This table covers 9 crystals of four elements. Listed are c-axis product of resistivity and mean free path, Poisson's ratio, longitudinal speed of sound and elastic constant C33, calculated at the PBEsol level with the unnamed plane-wave code.

```
crystal    structure  c-axis product of resistivity and mean free path (×10⁻¹⁶ Ω m²)  Poisson's ratio  longitudinal speed of sound (km/s)  C33 (GPa)
AlWAsC          P3m1                                                           4.859             0.37                                5.11     180.67
ZrTaNbRu3       P4mm                                                           7.907             0.36                                5.25     282.92
Al3PtRhRu       P4mm                                                          32.006             0.30                                5.92     376.87
TaWMoP3         P3m1                                                          10.833             0.25                                6.33     490.26
ZrHfCO        P4/mmm                                                           7.817             0.27                                6.40     576.74
HfTaVN3          P-6                                                          13.305             0.26                                6.48     635.99
Ta2WCN2         P3m1                                                         118.662             0.22                                6.83     874.64
TaVMoP3          P-6                                                          15.253             0.24                                6.91     440.99
Ti2RuC2N       P-3m1                                                           6.899             0.31                                8.38     442.84
```

C-axis product of resistivity and mean free path generally runs against Poisson's ratio: crystals whose Poisson's ratio is higher mostly have a smaller c-axis product of resistivity and mean free path. Compare Al3PtRhRu and TaWMoP3: Al3PtRhRu has the higher Poisson's ratio (0.30, 0.25), yet its c-axis product of resistivity and mean free path of 32.006 ×10⁻¹⁶ Ω m² is larger than that of TaWMoP3, 10.833 ×10⁻¹⁶ Ω m². The 3 crystals that contain nitrogen have a mean c-axis product of resistivity and mean free path of 46.289 ×10⁻¹⁶ Ω m². The others average 13.113 ×10⁻¹⁶ Ω m².